The elastic constant C13, band gap, lattice parameter c and volume per atom of crystals of space group P4/nmm

The following table contains the elastic constant C13, band gap, lattice parameter c and volume per atom of 7 crystals of space group P4/nmm. None of the values are measured. They were obtained from calculations with AM05 in SIESTA.

\begin{tabular}{lrrrr}
\hline
crystal & C13 (GPa) & band gap (eV) & c (Å) & volume per atom (Å³) \\
\hline
SrGeN2 & 55.7 & 0.00 & 7.7870 & 14.16 \\
MoSiAs & 118.2 & 0.00 & 7.6895 & 15.19 \\
NaMgSb & 14.9 & 1.04 & 7.6739 & 27.39 \\
BaClF & 36.5 & 5.81 & 7.2374 & 23.44 \\
SnClF & 40.8 & 2.43 & 7.2336 & 19.46 \\
PbClF & 44.8 & 3.38 & 7.2164 & 20.38 \\
CaClF & 43.3 & 5.77 & 6.8025 & 17.11 \\
\hline
\end{tabular}

The values of elastic constant C13 span the interval between NaMgSb, at 14.9 GPa, and MoSiAs, at 118.2 GPa. The elastic constant C13 and the volume per atom tend to move in opposite directions: most crystals with a higher elastic constant C13 have a smaller volume per atom. The comparison of MoSiAs with SrGeN2 runs against this pattern. Although MoSiAs has a higher elastic constant C13 (118.2 GPa versus 55.7 GPa), its volume per atom of 15.19 Å³ is larger than that of SrGeN2 (14.16 Å³).